## Bulk modulus, formation energy, elastic constant C11 and elastic constant C44 across crystals of four elements

The bulk modulus, formation energy, elastic constant C11 and elastic constant C44 shown below for 15 crystals of four elements were calculated with PET-OMat-S, with every run done in UPET.

| crystal | bulk modulus (GPa) | formation energy (eV/atom) | C11 (GPa) | C44 (GPa) |
|---|---|---|---|---|
| ZrNbCN (I4_1md) | 256 | -1.0925 | 547.47 | 128.48 |
| Ti2Nb3CrN6 (P3m1) | 255 | -1.1307 | 418.62 | 153.10 |
| Zr2Hf2VN5 (R-3m) | 238 | -1.6480 | 402.48 | 168.22 |
| HfTa2Nb2N5 (R3m) | 281 | -1.0965 | 386.03 | 152.92 |
| YSc2Al2N5 (R3m) | 198 | -1.5105 | 377.55 | 115.81 |
| TaAlCoNi (P4mm) | 187 | -0.4170 | 274.98 | 114.85 |
| Zr4BS2N (P-3m1) | 152 | -1.4624 | 256.20 | 120.20 |
| Al3CoNiAg (P3m1) | 133 | -0.3489 | 236.43 | 48.46 |
| ZrTiInC (P-6m2) | 112 | -0.6903 | 227.96 | 65.20 |
| TiAlWMo (F-43m) | 190 | -0.1331 | 213.64 | 94.94 |
| Sc3Al3Ga2Ir (P-62m) | 99 | -0.7798 | 175.65 | 87.58 |
| NbCr2AlS6 (R3) | 73 | -0.8287 | 144.51 | 51.84 |
| GaCoAgAu (P4mm) | 113 | 0.0009 | 137.14 | 44.19 |
| InNi2BiSb2 (R3m) | 71 | -0.0762 | 110.79 | 23.83 |
| Cs2MnCoI6 (P-3m1) | 9 | -0.9043 | 15.79 | 1.00 |

HfTa2Nb2N5 has the highest bulk modulus in the set, at 281 GPa, while the lowest bulk modulus belongs to Cs2MnCoI6, at 9 GPa. On the whole, the higher the bulk modulus, the higher the elastic constant C11. The rule does not hold for every pair. Although HfTa2Nb2N5 has the higher bulk modulus (281 GPa, compared with 255 GPa for Ti2Nb3CrN6), its elastic constant C11 of 386.03 GPa is lower than the 418.62 GPa of Ti2Nb3CrN6. For the other crystals the mean bulk modulus is 110 GPa, whereas the 6 crystals that contain nitrogen average 230 GPa.